Ionisation energy, electron affinity and minimum direct gap of films with (10-11) faces

The table gives calculated ionisation energy, electron affinity and minimum direct gap for 6 films with (10-11) faces. The calculations were done in VASP 6.6.1 at the PBEsol level. All crystal structures come from an earlier relaxation with PBE.

```
crystal          crystal structure    film  ionisation energy (eV)  electron affinity (eV)  minimum direct gap (eV)
Li6TeO6(10-11)                 R-3   5.0 Å                     4.7                     2.1                      2.7
Li3Bi(10-11)              P6_3/mmc  11.2 Å                     3.3                     2.7                      0.6
BaCd2As2(10-11)              P-3m1  10.6 Å                     3.8                     3.3                      0.5
Al2O3(10-11)                  R-3c   4.0 Å                     7.1                     3.8                      3.5
TiO2(10-11)                 P3_121   7.8 Å                     7.9                     4.6                      3.4
GeO2(10-11)                 P3_221  10.5 Å                     7.6                     6.7                      1.0
```

- The ionisation energy ranges from 3.3 eV for Li3Bi(10-11) up to 7.9 eV for TiO2(10-11).
- Crystals with a larger electron affinity mostly also have a higher ionisation energy.
- One case that goes against this is Li3Bi(10-11) compared with Li6TeO6(10-11). With an electron affinity of 2.7 eV against 2.1 eV, Li3Bi(10-11) has the larger electron affinity, but its ionisation energy of 3.3 eV is lower than the 4.7 eV of Li6TeO6(10-11).